## Formation energy and mean nearest-neighbour distance for a set of crystals that contain bromine

This entry collects 8 crystals that contain bromine. For each one, the formation energy and mean nearest-neighbour distance were calculated with PBEsol, and the runs were done in CP2K.

| crystal | structure | formation energy (eV/atom) | mean nearest-neighbour distance (Å) |
|---|---|---|---|
| CsSnIBrCl | Pmmm | -1.357 | 3.139 |
| Ca2I3Br | C2/m | -1.927 | 3.007 |
| Cs4Cd3PbBr12 | Im-3m | -1.452 | 2.999 |
| Cs2TeBr5Cl | I4mm | -1.298 | 2.949 |
| K2PtBr4 | P4/mmm | -1.265 | 2.720 |
| LiAlBr4 | Cmmm | -1.350 | 2.518 |
| Cu2PBrN2 | P-6m2 | 0.618 | 2.151 |
| NbCu2BrN2 | P-6m2 | -0.213 | 2.130 |

The highest formation energy in the table belongs to Cu2PBrN2, at 0.618 eV/atom. At the other end, Ca2I3Br has the lowest formation energy, at -1.927 eV/atom. Crystals with a higher formation energy tend to have a smaller mean nearest-neighbour distance, though the trend has exceptions. CsSnIBrCl runs against this trend. Its formation energy is higher than that of Ca2I3Br (-1.357 eV/atom against -1.927 eV/atom), yet its mean nearest-neighbour distance is larger (3.139 Å against 3.007 Å).